### Crystals that contain scandium: density, minimum direct gap and volume per atom

These 6 crystals that contain scandium are listed with their density, minimum direct gap and volume per atom, which we calculated with r2SCAN0 in VASP 6.6.1.

```json
[
  {"crystal": "KScS2 (R-3m)", "density (g/cm³)": 2.69, "minimum direct gap (eV)": 4.743, "volume per atom (Å³)": 22.898},
  {"crystal": "NaScS2 (R-3m)", "density (g/cm³)": 2.75, "minimum direct gap (eV)": 4.714, "volume per atom (Å³)": 19.945},
  {"crystal": "ScInS2 (R-3m)", "density (g/cm³)": 4.09, "minimum direct gap (eV)": 2.996, "volume per atom (Å³)": 22.725},
  {"crystal": "ScRhS (half-Heusler)", "density (g/cm³)": 5.91, "minimum direct gap (eV)": 1.214, "volume per atom (Å³)": 16.840},
  {"crystal": "ScRhSe (half-Heusler)", "density (g/cm³)": 6.93, "minimum direct gap (eV)": 0.922, "volume per atom (Å³)": 18.117},
  {"crystal": "ScRhTe (half-Heusler)", "density (g/cm³)": 7.53, "minimum direct gap (eV)": 1.958, "volume per atom (Å³)": 20.256}
]
```

On the whole, the crystals with a larger volume per atom are also the ones with a larger minimum direct gap. The trend fails for ScInS2 and NaScS2. ScInS2 leads in volume per atom, 22.725 Å³ to 19.945 Å³, and yet its minimum direct gap of 2.996 eV is smaller than the 4.714 eV of NaScS2. Here only one element changes, down a group, and the volume per atom rises every time: ScRhS 16.840 Å³, ScRhSe 18.117 Å³, ScRhTe 20.256 Å³.